**Shear modulus and formation energy for crystals of space group Cmmm that contain cobalt**

The table holds calculated shear modulus and formation energy. It covers 18 crystals of space group Cmmm that contain cobalt. The method is MACE-MPA-0, and the program is MACE.

| crystal | shear modulus (GPa) | formation energy (eV/atom) |
|---|---|---|
| Al8CoCuRh2 | 61.83 | -0.476 |
| ZrHfCo4Ge4 | 67.54 | -0.452 |
| CaAl8InCo2 | 37.51 | -0.287 |
| CaAl8CdCo2 | 36.38 | -0.273 |
| YCoIr4 | 77.56 | -0.269 |
| TaAlCo | 50.42 | -0.196 |
| TiCo2Mo | 61.66 | -0.124 |
| TaVCo6 | 96.13 | -0.111 |
| Fe4Co3Pt | 78.08 | -0.060 |
| Fe2CoRh | 83.50 | -0.042 |
| Co2NiPt | 115.43 | -0.030 |
| Fe4Co3Ni | 87.67 | -0.022 |
| Fe4Co3Pd | 77.76 | -0.009 |
| MnFe4Co3 | 90.88 | 0.006 |
| Co3Ni2Pd5 | 80.98 | 0.053 |
| Co2WMo | 102.49 | 0.058 |
| CoW7 | 112.54 | 0.123 |
| CoNi2Ru | 112.94 | 0.139 |

The formation energy ranges from -0.476 eV/atom for Al8CoCuRh2 to 0.139 eV/atom for CoNi2Ru. Crystals with a higher formation energy mostly have a higher shear modulus as well. Fe4Co3Pd and TaVCo6 are one exception to this. The formation energy of Fe4Co3Pd is higher (-0.009 eV/atom against -0.111 eV/atom). Its shear modulus is lower (77.76 GPa against 96.13 GPa). The 4 crystals that contain aluminium have a mean formation energy of -0.308 eV/atom. The others have a mean of -0.053 eV/atom. CaAl8CdCo2 and YCoIr4 have nearly the same formation energy, -0.273 eV/atom and -0.269 eV/atom. Their shear moduli differ clearly, at 36.38 GPa and 77.56 GPa. In Fe4Co3Ni -0.022 eV/atom, Fe4Co3Pd -0.009 eV/atom, Fe4Co3Pt -0.060 eV/atom, one element goes down its group of the periodic table. The formation energy rises and falls along the series.